### Calculated mean nearest-neighbour distances for crystals of space group P2_1/m that contain selenium

I calculated the mean nearest-neighbour distances of 8 crystals of space group P2_1/m that contain selenium with PBE+D3(BJ), using VASP, and the table lists the results. The mean atomic mass in the table is not a result of the calculations. It follows directly from the formula.

```
crystal    mean nearest-neighbour distance (Å)  mean atomic mass (u)
BiSbTe2Se                                2.990                   133
Hf2TeSe3                                 2.694                   120
ZrHfTeSe3                                2.697                   106
MoTeSe                                   2.615                   101
WMoSe4                                   2.543                    99
W2SeS3                                   2.427                    90
GeSeS                                    2.461                    61
TiSeS                                    2.447                    53
```

No crystal here exceeds the mean nearest-neighbour distance of BiSbTe2Se, which is 2.990 Å, and none falls below that of W2SeS3, which is 2.427 Å. I see a general tendency for the mean atomic mass to be higher in crystals whose mean nearest-neighbour distance is larger. Compare ZrHfTeSe3 and Hf2TeSe3. Although the mean nearest-neighbour distance of ZrHfTeSe3 (2.697 Å) is larger than that of Hf2TeSe3 (2.694 Å), the mean atomic mass of ZrHfTeSe3 (106 u) is lower than that of Hf2TeSe3 (120 u).